Lattice parameter c and minimum direct gap of crystals of space group P2_1/c that contain phosphorus

Values of lattice parameter c and minimum direct gap were computed with r2SCAN in the unnamed plane-wave code for 7 crystals of space group P2_1/c that contain phosphorus. They are listed below.

```
crystal,c (Å),minimum direct gap (eV)
HgP4,7.83,0.9
CuP2,7.51,1.0
ZnP4,7.41,0.5
RuPSe,6.02,1.0
RhP2,5.86,0.8
CoP2,5.59,0.6
MgAlPO5,5.45,6.0
```

The lattice parameter c is largest for HgP4 (7.83 Å) and smallest for MgAlPO5 (5.45 Å). Comparing the lattice parameter c with the minimum direct gap for these crystals gives no clear relation.